Calculated band gap, ionisation energy and mean nearest-neighbour distance for a set of films that contain magnesium

This screening covered 10 films that contain magnesium. Their band gap, ionisation energy and mean nearest-neighbour distance were computed with r2SCAN in VASP and are collected in the table.

| crystal | crystal structure | film | band gap (eV) | ionisation energy (eV) | mean nearest-neighbour distance (Å) |
|---|---|---|---|---|---|
| MgTe(10-10) | NiAs type | 10.9 Å | 1.851 | 5.94 | 2.9261 |
| MgS(001) | rock salt | 15.5 Å | 3.458 | 5.72 | 2.5613 |
| MgSe(001) | rock salt | 10.9 Å | 2.666 | 5.63 | 2.6705 |
| Mg4PBr5(10-10) | P-62m | 6.8 Å | 3.123 | 5.95 | 2.5286 |
| MgPbS2(010) | Pmmn | 17.1 Å | 1.774 | 4.72 | 2.6160 |
| MgF2(101) | rutile | 7.7 Å | 6.992 | 8.77 | 1.9363 |
| Mg2Si(110) | antifluorite | 4.5 Å | 0.848 | 3.88 | 2.6669 |
| MgPbSeS(11-20) | P-6m2 | 9.9 Å | 1.397 | 5.33 | 2.6605 |
| MgCdSeS(11-20) | P3m1 | 10.4 Å | 2.474 | 6.17 | 2.4817 |
| MgZnSeS(11-20) | P3m1 | 8.0 Å | 3.183 | 6.37 | 2.3671 |

- MgF2(101) has the highest ionisation energy in the set, at 8.77 eV, while the lowest ionisation energy belongs to Mg2Si(110), at 3.88 eV.
- Where the band gap is larger, the ionisation energy is usually higher too.
- Compare MgS(001) and MgCdSeS(11-20). The band gap of MgS(001) (3.458 eV) is larger than that of MgCdSeS(11-20) (2.474 eV), but the ionisation energy of MgS(001) (5.72 eV) is lower than that of MgCdSeS(11-20) (6.17 eV).